For 15 crystals of three elements, the following table gives the Fermi velocity and density of states near the Fermi level. These values come from calculations with r2SCAN, carried out in Quantum ESPRESSO. Before these calculations, the crystal structures had been relaxed with a different method, namely PBEsol. The mean atomic mass requires no calculation of the crystal at all, since it follows from the formula.

```
crystal,structure,mean Fermi velocity (×10⁵ m/s),DOS within 0.2 eV of the Fermi level (states/eV per atom),mean atomic mass (u)
NiPtRu2,P3m1,3.363,1.19,114
AgAuO2,P-3m1,2.667,0.58,84
NiPtIr2,P3m1,3.377,1.36,160
ZrNbC2,P4/mmm,7.238,0.29,52
FeNi2Pt,Pmm2,3.068,0.83,92
FeNiB2,Amm2,4.162,0.29,34
HfNbN2,P-6m2,4.689,0.34,75
HfMoSi,P3m1,4.112,0.49,101
Mn2NiPt,P4/mmm,7.654,0.32,91
Al2CoCu,P4/mmm,7.905,0.26,44
MgZn2Ag,Heusler,13.373,0.22,66
TiWN,P3m1,5.513,0.39,82
TaVN2,P-3m1,2.941,0.39,65
Fe2NiPt,Pmmm,4.706,0.58,91
Fe2NiPt,P4/mmm,4.778,0.58,91
```

The Fermi velocity ranges from 2.667 ×10⁵ m/s for AgAuO2 up to 13.373 ×10⁵ m/s for MgZn2Ag, so these two crystals mark the lowest and the highest Fermi velocity in the table. If we order the crystals by Fermi velocity, we see that those with a higher Fermi velocity mostly have a lower density of states near the Fermi level, though not in every case. NiPtIr2 and AgAuO2 run against this tendency. NiPtIr2 has the higher Fermi velocity (3.377 ×10⁵ m/s against 2.667 ×10⁵ m/s), while its density of states near the Fermi level of 1.36 states/eV per atom is higher than the 0.58 states/eV per atom of AgAuO2.